## Calculated formation energy and mean nearest-neighbour distance of crystals of space group I4mm

Calculations with SevenNet-0 in SevenNet give the formation energy and mean nearest-neighbour distance for the 12 crystals of space group I4mm in the table below. The mean atomic mass column is read off the formula of each crystal and was not calculated. These calculations say nothing about whether each crystal can be made. Several are known only on paper.

```
crystal       formation energy (eV/atom)  mean nearest-neighbour distance (Å)  mean atomic mass (u)
ZrTiGe2O6                        -2.2245                                1.968                    38
ScAlInN3                         -0.8375                                2.108                    38
Li2TaNbO6                        -2.5579                                1.955                    38
Sr3TiRuO7                        -2.5562                                2.130                    44
Sr3ZrRhO7                        -2.4806                                2.169                    47
Sr3HfRuO7                        -2.6247                                2.163                    55
CoNiCu                            0.0851                                2.499                    60
Ta2V2Si4As3P                     -0.4619                                2.540                    69
AlIn3Ni2Cu2                      -0.1290                                2.644                    77
HfRuPb2O6                        -1.7583                                2.115                    79
Cu2AgAuSn2                       -0.0526                                2.738                   112
TaWMo                            -0.2186                                2.750                   154
```

The formation energy ranges from -2.6247 eV/atom for Sr3HfRuO7 up to 0.0851 eV/atom for CoNiCu. On the whole, the mean nearest-neighbour distance is larger where the formation energy is higher, although this is a tendency and not a strict rule. ZrTiGe2O6 and Sr3HfRuO7 go against the tendency. Although the formation energy of ZrTiGe2O6 is higher (-2.2245 eV/atom versus -2.6247 eV/atom), its mean nearest-neighbour distance is smaller than that of Sr3HfRuO7 (1.968 Å versus 2.163 Å). The mean formation energy is -2.3670 eV/atom for the 6 crystals that contain oxygen and -0.2691 eV/atom for all the others.